Computed Poisson's ratio, elastic constant C44, shear modulus and elastic constant C12 for crystals of space group R3

Below are 13 crystals of space group R3 with their Poisson's ratio, elastic constant C44, shear modulus and elastic constant C12, calculated with SevenNet-0 using SevenNet.

| crystal | Poisson's ratio | C44 (GPa) | shear modulus (GPa) | C12 (GPa) |
|---|---|---|---|---|
| Ti2GaCuO6 | 0.357 | 36.2 | 51.68 | 168 |
| MgZnSiGeO6 | 0.313 | 44.9 | 71.80 | 142 |
| Mg2HfSiO6 | 0.274 | 69.4 | 82.17 | 139 |
| GaAuSn2O6 | 0.401 | 10.8 | 28.29 | 134 |
| Mg2GeSnO6 | 0.293 | 60.0 | 71.61 | 125 |
| LuYSc2O6 | 0.276 | 52.9 | 67.39 | 114 |
| MgZn5O6 | 0.360 | 37.8 | 40.49 | 111 |
| Zr3Ge3N8 | 0.394 | 45.7 | 32.82 | 107 |
| LiInSn2O6 | 0.302 | 43.4 | 51.22 | 97 |
| ScRuBi2O6 | 0.323 | 43.1 | 35.45 | 92 |
| AlGa2InS6 | 0.383 | 15.1 | 18.72 | 77 |
| ScGa2InS6 | 0.371 | 19.4 | 21.05 | 70 |
| Li2Ta3NbAg2O12 | 0.312 | 35.2 | 44.50 | 67 |

On the whole, the shear modulus and the elastic constant C44 rise together, though not in every case. The tendency does not hold for Ti2GaCuO6 and Zr3Ge3N8. With 51.68 GPa, Ti2GaCuO6 has a higher shear modulus than Zr3Ge3N8 (32.82 GPa), while its elastic constant C44, 36.2 GPa, is lower than that of Zr3Ge3N8 (45.7 GPa). In the table, 4 crystals contain gallium. Their mean elastic constant C44 is 20.4 GPa, compared with 48.0 GPa for the rest.